Computed density and formation energy of crystals of space group R3m that contain carbon

This table holds calculated values, not measured ones: the density and formation energy of 16 crystals of space group R3m that contain carbon, obtained with LDA in CP2K. The mean atomic mass is given by the formula and does not depend on the calculations. Calculations of this kind do not show whether all of these crystals can be made, and some of them exist only on paper.

| crystal | density (g/cm³) | mean atomic mass (u) | formation energy (eV/atom) |
|---|---|---|---|
| GeSnC3 | 6.3 | 45.47 | 1.04 |
| ZrSiC2 | 4.6 | 35.83 | 0.05 |
| Si2Ge3Sn2C | 5.2 | 65.44 | 0.52 |
| Si5GeC4 | 3.6 | 26.11 | 0.00 |
| SnPbSeC | 6.9 | 104.22 | 0.62 |
| Ti2Si3Sn2C3 | 5.0 | 45.34 | 0.46 |
| Sn2C3 | 6.7 | 54.69 | 1.36 |
| SnPbCS | 6.6 | 92.50 | 0.53 |
| Ge2Sn2Pb3C3 | 8.4 | 104.03 | 0.95 |
| Si2GeC2 | 4.2 | 30.56 | 0.60 |
| Si4SnC5 | 4.4 | 29.11 | 0.07 |
| GeSn3C6 | 6.7 | 50.08 | 1.03 |
| Si8Sn5C | 4.4 | 59.30 | 0.40 |
| CdTe2C | 6.8 | 94.91 | 0.91 |
| Ge3Sn3C2 | 6.1 | 74.76 | 0.71 |
| Si7Ge2C5 | 3.7 | 28.71 | 0.09 |

As a tendency, the mean atomic mass and the density rise together in this table. The tendency does not hold for Ge3Sn3C2 and GeSn3C6. The mean atomic mass of Ge3Sn3C2 is 74.76 u and that of GeSn3C6 is 50.08 u, but the density of Ge3Sn3C2, 6.1 g/cm³, is lower than the 6.7 g/cm³ of GeSn3C6.

Although the atoms of Ge3Sn3C2 are heavier than those of GeSn3C6, Ge3Sn3C2 is less dense. This follows from its larger volume per atom: 20.2 Å³, compared with 12.4 Å³. I find the highest density for Ge2Sn2Pb3C3, 8.4 g/cm³, and the lowest for Si5GeC4, 3.6 g/cm³.